## Calculated density and volume per atom of crystals that contain phosphorus

Table 1 gives calculated values of density and volume per atom for 12 crystals that contain phosphorus. The calculations used r2SCAN and were run in the unnamed code. Unlike the other columns, the mean atomic mass comes from the formula alone.

| crystal | density (g/cm³) | mean atomic mass (u) | volume per atom (Å³) |
|---|---|---|---|
| K3P (P6_3/mmc) | 1.76 | 37.07 | 35.0 |
| KZnPF (P4/nmm) | 2.90 | 38.61 | 22.1 |
| Ga4PN3 (Cm) | 5.46 | 43.99 | 13.4 |
| Ga2PN (P-4m2) | 4.96 | 46.11 | 15.5 |
| CdSiP2 (chalcopyrite) | 3.96 | 50.61 | 21.2 |
| Ga3AsP2 (Imm2) | 4.55 | 57.67 | 21.0 |
| Ga2AsP (P-4m2) | 4.75 | 61.34 | 21.5 |
| GaInP2 (P-4m2) | 4.47 | 61.62 | 22.9 |
| NbP (P4/nmm) | 6.29 | 61.94 | 16.3 |
| SbP (zinc blende) | 4.07 | 76.37 | 31.2 |
| LuGaP2 (R-3m) | 6.67 | 76.66 | 19.1 |
| Ga4Sb3P (Pmm2) | 5.30 | 84.39 | 26.5 |

Crystals with a higher density tend to have a smaller volume per atom. Ga4Sb3P runs against this tendency when compared with CdSiP2. Its density is higher, with 5.30 g/cm³ as opposed to 3.96 g/cm³. Its volume per atom, however, is larger, with 26.5 Å³ as opposed to 21.2 Å³. Although the atoms of Ga4Sb3P occupy more room than those of CdSiP2, Ga4Sb3P is denser. The reason is its mean atomic mass of 84.39 u, compared with 50.61 u. Density is this mass divided by the volume per atom. The volume per atom ranges from 13.4 Å³ for Ga4PN3 to 35.0 Å³ for K3P.